Below are 7 crystals of space group Cmmm that contain tungsten. Their volume per atom and density were calculated with PET-OMat-S. The program was UPET.

\begin{tabular}{lrr}
\hline
crystal & volume per atom (Å³) & density (g/cm³) \\
\hline
Hf3Nb2WN6 & 11.2 & 12.18 \\
Ti3Nb2WN6 & 10.3 & 8.05 \\
Fe2NiW2 & 12.8 & 14.01 \\
Ir2RuWO8 & 11.2 & 9.88 \\
Zr3Nb2WN6 & 11.4 & 8.79 \\
TaNb2W3 & 17.1 & 14.85 \\
MnW & 13.9 & 14.24 \\
\hline
\end{tabular}

The largest volume per atom in the table belongs to TaNb2W3, at 17.1 Å³. The smallest belongs to Ti3Nb2WN6, at 10.3 Å³. As a rule, a larger volume per atom goes with a higher density in this table. An exception is Zr3Nb2WN6. Its volume per atom of 11.4 Å³ is larger than the 11.2 Å³ of Hf3Nb2WN6. Its density of 8.79 g/cm³ is lower than the 12.18 g/cm³ of Hf3Nb2WN6. We use a simple relation. Density equals mean atomic mass over volume per atom. In units of u and Å³, a factor of 1.6605 gives g/cm³. The series Ti3Nb2WN6 10.3 Å³, Zr3Nb2WN6 11.4 Å³, Hf3Nb2WN6 11.2 Å³ replaces one element by the next one down the group. The volume per atom shows no steady trend.